## Calculated elastic constant C44 and shear modulus of crystals that contain germanium

The following table holds calculated elastic constant C44 and shear modulus for 11 crystals that contain germanium. We run all calculations with PBE in the unnamed plane-wave code.

<table>
<tr><th>crystal</th><th>structure</th><th>C44 (GPa)</th><th>shear modulus (GPa)</th></tr>
<tr><td>RuGe</td><td>P2_13</td><td>110.0</td><td>77.60</td></tr>
<tr><td>ZrHfTiGeO8</td><td>I-4</td><td>36.7</td><td>53.60</td></tr>
<tr><td>Ge3TeS2</td><td>P-3m1</td><td>59.3</td><td>43.81</td></tr>
<tr><td>Si2Ge2PbC</td><td>P3m1</td><td>4.0</td><td>15.81</td></tr>
<tr><td>Ge3Sn3P8</td><td>R-3m</td><td>7.8</td><td>10.88</td></tr>
<tr><td>SrCaGe2O6</td><td>P4/mmm</td><td>131.6</td><td>114.82</td></tr>
<tr><td>Zn2GeSnO6</td><td>R3</td><td>74.0</td><td>82.19</td></tr>
<tr><td>GeSn2N4</td><td>I-42d</td><td>90.5</td><td>51.19</td></tr>
<tr><td>ZrHfSiGeO8</td><td>I-4</td><td>69.1</td><td>89.38</td></tr>
<tr><td>Si14GePb</td><td>P-42m</td><td>65.0</td><td>54.15</td></tr>
<tr><td>Si3Ge</td><td>P-4m2</td><td>70.7</td><td>59.13</td></tr>
</table>

Most crystals that have a higher shear modulus also show a higher elastic constant C44. Compare ZrHfSiGeO8 with GeSn2N4: ZrHfSiGeO8 has the higher shear modulus, 89.38 GPa against 51.19 GPa, while its elastic constant C44 of 69.1 GPa is lower than the 90.5 GPa of GeSn2N4. A mean shear modulus of 85.00 GPa holds for the 4 crystals that contain oxygen, against 44.65 GPa for the remaining ones.